This table covers 13 films with (010) faces that contain nitrogen. Their electron affinity and ionisation energy come from PBE calculations run in VASP.

```
crystal            crystal structure                    film  electron affinity (eV)  ionisation energy (eV)
YSc2N3(010)                     C2/m                  14.8 Å                   2.697                   2.825
Lu2YN3(010)                     Immm                   4.8 Å                   2.252                   2.976
Sc2AlIn2N5(010)                 Imm2                   6.9 Å                   3.277                   4.151
ScAlN2(010)                       Cm                  10.1 Å                   1.970                   4.466
AlGaIn3Sb3N2(010)                 Cm                   6.0 Å                   4.360                   4.598
YSc2Al2InN6(010)                   –  7 Å, Al at the surface                   4.550                   4.659
YSc3Al2In3N9(010)                  –  7 Å, Al at the surface                   3.912                   4.674
AlB2N3(010)                       Cm                   6.6 Å                   2.827                   4.987
AlGaIn2N4(010)                    Cm                   6.7 Å                   4.455                   5.462
MgGeN2(010)                   Pna2_1                  16.6 Å                   3.337                   5.480
AlGa2P2N(010)                      –   7 Å, P at the surface                   3.792                   5.527
Ge2SnN4(010)                  P2_1/m                   6.4 Å                   5.419                   5.998
ZrWN2O2(010)                      Pc                   5.1 Å                   5.000                   7.238
```

Where the electron affinity is larger, the ionisation energy is usually higher too. The tendency fails for YSc2Al2InN6(010) and MgGeN2(010). Although YSc2Al2InN6(010) has the larger electron affinity, 4.550 eV against 3.337 eV, its ionisation energy of 4.659 eV is lower than the 5.480 eV of MgGeN2(010).

The comparison of AlGaIn3Sb3N2(010) with AlB2N3(010) gives one more exception. Although AlGaIn3Sb3N2(010) has the larger electron affinity (4.360 eV against 2.827 eV), its ionisation energy is lower than that of AlB2N3(010) (4.598 eV against 4.987 eV). Of all entries, ZrWN2O2(010) reaches the highest ionisation energy (7.238 eV) and YSc2N3(010) the lowest (2.825 eV). Of the crystals listed, 4 contain yttrium. Their mean ionisation energy is 3.784 eV, while that of the others is 5.323 eV.